Calculated band gap and electron affinity for single layers

I ran HISS calculations in the unnamed code on 6 single layers, and the table below collects their band gap and electron affinity. The geometries come from an earlier relaxation with r2SCAN+rVV10.

| crystal | band gap (eV) | electron affinity (eV) |
|---|---|---|
| CoMoTeO6 | 4.304 | 4.512 |
| Sn3Se3S | 0.914 | 4.428 |
| PdN2O6 | 4.830 | 4.340 |
| ZnMoO4 | 5.182 | 4.306 |
| Ag2WSe4 | 2.091 | 3.758 |
| PbO | 3.740 | 1.849 |

CoMoTeO6 has the largest electron affinity here (4.512 eV), while PbO has the smallest (1.849 eV). I find no clear link between the band gap and the electron affinity for these crystals.